This table gathers calculated values of the formation energy, degree of spin polarisation near the Fermi level and net spin moment per atom for 15 crystals that contain nickel. All of them come from PBE calculations run in the unnamed plane-wave code.

```
crystal      structure  formation energy (eV/atom)  degree of spin polarisation (%)  net moment per atom (μB)
Fe5Ni             R-3m                        0.56                             48.3                       2.3
Ni2WSb         Heusler                        0.40                             14.9                       0.3
Co2NiRu3        P4/mmm                        0.30                             30.3                       0.6
Ni2AgAu           C2/m                        0.21                             63.0                       0.2
NiAu              R-3m                        0.18                             67.5                       0.2
CoNi2Ru           C2/m                        0.12                             20.4                       0.7
Co3Ni2Pd2          R3m                        0.08                             72.5                       1.0
Co4NiRh2          Imm2                        0.05                             32.7                       1.2
FeCo2Ni4          R-3m                        0.00                             70.0                       1.2
FeNi              C2/m                       −0.01                             64.4                       1.6
Fe4Co3Ni        P4/mmm                       −0.03                             68.9                       2.1
Fe2CoNi5          Pmmm                       −0.08                             51.4                       1.3
Fe2Co2Ni3Pt       P4mm                       −0.10                             51.2                       1.4
FeNiB2           I-4m2                       −0.31                             36.7                       0.3
MnNiPd2O4         C2/m                       −0.94                             10.4                       0.6
```

Within this set of crystals, the net spin moment per atom does not depend on the formation energy in any evident manner. The highest formation energy in this set belongs to Fe5Ni (0.56 eV/atom), and the lowest formation energy belongs to MnNiPd2O4 (−0.94 eV/atom).